Crystals of space group Amm2: minimum optical phonon frequency and mean nearest-neighbour distance

The minimum optical phonon frequency and mean nearest-neighbour distance shown here for 10 crystals of space group Amm2 are calculated values. MACE was used, with MACE-MPA-0 as the method.

```
crystal       min. optical phonon at Γ (cm⁻¹)  mean nearest-neighbour distance (Å)
Al2B2PN3                              -124.81                                 1.77
NaLaTi2S6                              -57.35                                 2.44
GaIn2W2C                                14.44                                 2.50
HfRh3Ir3As4                             26.01                                 2.47
La2TiFeO6                               31.11                                 1.96
Ag3Ru3Mo2                               31.23                                 2.64
La2Al4Ni3Ag3                            58.97                                 2.63
Ta3CoPd2Ge3                             59.06                                 2.50
Y2Mn2AlSb                               73.37                                 2.79
Nb2Mo2Si5Ge3                            99.81                                 2.66
```

- In general, the minimum optical phonon frequency is higher where the mean nearest-neighbour distance is larger.
- This does not hold for every pair. GaIn2W2C has a larger mean nearest-neighbour distance than La2TiFeO6 (2.50 Å against 1.96 Å), but a lower minimum optical phonon frequency (14.44 cm⁻¹ against 31.11 cm⁻¹).
- Among the listed crystals, the mean nearest-neighbour distance is largest for Y2Mn2AlSb, at 2.79 Å, and smallest for Al2B2PN3, at 1.77 Å.

Negative values in the phonon table stand for imaginary frequencies, which means that the structure is not stable in this form.